Log entry, films with (010) faces: ionisation energy, electron affinity and minimum direct gap

What follows are 17 films with (010) faces with their ionisation energy, electron affinity and minimum direct gap. Every value comes from our own WC calculations in SIESTA. We did not relax the structures again here. They come from an earlier relaxation with PBE.

| crystal | crystal structure | film | ionisation energy (eV) | electron affinity (eV) | minimum direct gap (eV) |
|---|---|---|---|---|---|
| HfTiO4(010) | P2_1/m | 3.6 Å | 7.8 | 4.08 | 3.9 |
| ZrHfO4(010) | Cmmm | 6.9 Å | 7.3 | 3.80 | 3.5 |
| Ge2N2O(010) | Cmc2_1 | 8.8 Å | 6.6 | 5.03 | 1.5 |
| Ge2SnTe2S(010) | Cm | 4.2 Å | 4.8 | 3.81 | 1.2 |
| SiGe5(010) | Imm2 | 6.1 Å, H-capped | 4.7 | 3.36 | 1.6 |
| ZrGeO4(010) | P2_1/m | 7.4 Å | 7.0 | 3.83 | 3.3 |
| CsPbI3(010) | Pnma | 9.8 Å | 5.6 | 2.81 | 2.8 |
| AlGaInP3(010) | Cm | 8.0 Å | 5.3 | 3.96 | 1.5 |
| AlInCu2O4(010) | C2/m | 7.7 Å | 4.8 | 4.50 | 0.3 |
| SiGeO4(010) | Pc | 7.1 Å | 7.9 | 4.79 | 3.1 |
| BaAl2Si2(010) | Pnma | 8.5 Å | 3.4 | 2.96 | 0.5 |
| NaCuO2(010) | C2/m | 6.9 Å | 4.1 | 3.67 | 0.5 |
| ZnBi(010) | Pbca | 8.1 Å | 4.3 | 4.04 | 0.6 |
| Mg2ZnO3(010) | Immm | 8.6 Å | 5.0 | 2.44 | 2.6 |
| Al2Ga2AsP3(010) | Cm | 7.8 Å | 5.5 | 3.80 | 1.8 |
| Si2Sn(010) | Imm2 | 12.4 Å, H-capped | 4.4 | 3.85 | 0.6 |
| K2Au2GeSe4(010) | Fddd | 14.0 Å | 5.0 | 3.60 | 1.5 |

The largest minimum direct gap belongs to HfTiO4(010), with 3.9 eV, and the smallest minimum direct gap to AlInCu2O4(010), with 0.3 eV. On the whole, the ionisation energy goes up as the minimum direct gap goes up. Expect some exceptions. Take Mg2ZnO3(010) (minimum direct gap 2.6 eV, ionisation energy 5.0 eV) and Ge2N2O(010) (minimum direct gap 1.5 eV, ionisation energy 6.6 eV). The first has the larger minimum direct gap, but its ionisation energy is lower, which goes against the trend. ZnBi(010) and AlInCu2O4(010) likewise do not follow the tendency. Although ZnBi(010) has the larger minimum direct gap of the two (0.6 eV versus 0.3 eV), ZnBi(010) has a lower ionisation energy, with 4.3 eV versus 4.8 eV for AlInCu2O4(010). Split the table in two: the 4 crystals that contain aluminium average 1.0 eV in minimum direct gap, and the rest average 2.1 eV.